This table gives the band gap and mean nearest-neighbour distance for 9 films that contain potassium. The values come from calculations with PBE, done in VASP.

```
crystal          crystal structure                     film  band gap (eV)  mean nearest-neighbour distance (Å)
RbKLa2Te4(010)                C2/m                    4.7 Å           2.37                               3.2047
KAlMo2O8(10-10)              P-3m1                    9.7 Å           0.57                               1.8234
K2NaCl3(110)                I4/mmm                    6.2 Å           4.82                               2.9016
KTl2Bi(110)                Heusler                   11.5 Å           0.00                               3.4267
Cs2KScCl6(110)               Fm-3m                   15.7 Å           3.81                               2.7814
K2PtBr6(111)                 Fm-3m                    6.1 Å           1.58                               2.7085
CsK3(111)                        –  12 Å, Cs at the surface           0.00                               4.5427
KNiS2(001)                    C2/c                    5.1 Å           0.00                               2.3575
KF(001)                  rock salt                    5.4 Å           5.01                               2.6566
```

In this table, the mean nearest-neighbour distance and the band gap show no clear relation. For K2PtBr6(111) and KF(001), the mean nearest-neighbour distance is nearly the same, 2.7085 Å against 2.6566 Å. The band gap differs clearly, 1.58 eV against 5.01 eV.